# Table of minimum direct gaps: crystals of three elements

The table below lists the minimum direct gaps of 14 crystals of three elements, which I calculated with HSE03 in VASP. The geometries come from an earlier relaxation with PBEsol. The mean atomic mass needs no calculation beyond the formula itself.

```
crystal   structure  minimum direct gap (eV)  mean atomic mass (u)
ScAlO3          R3c                     6.54                  24.0
HfTiO4       Pmc2_1                     4.36                  48.4
ScGaN2         R-3m                     4.01                  35.7
CoSbO4         Imma                     3.41                  40.8
Ba3Te2Se      P-6m2                     2.64                 124.4
Sc2GaN3    P6_3/mmc                     2.41                  33.6
CdZnS2         P3m1                     2.37                  60.5
InAlN2        P-4m2                     2.06                  42.5
GaAlAs2       P-4m2                     1.83                  61.6
GaAlAs2        P3m1                     1.41                  61.6
Cd4Te3Se      P-4m2                     1.28                 113.9
Si2Ge2Sn         Cm                     0.93                  64.0
Li3TlSe2       Cmme                     0.50                  63.9
ZnSnSb2       I-42d                     0.43                 106.9
```

I get the largest minimum direct gap for ScAlO3, at 6.54 eV, and the smallest minimum direct gap for ZnSnSb2, at 0.43 eV. On the whole, the mean atomic mass is lower where the minimum direct gap is larger. An exception is Ba3Te2Se: its minimum direct gap is larger than that of GaAlAs2 (P3m1) (2.64 eV against 1.41 eV), yet its mean atomic mass is higher (124.4 u against 61.6 u). Mean minimum direct gap: 4.77 eV for the 3 crystals that contain oxygen, 1.81 eV for the others.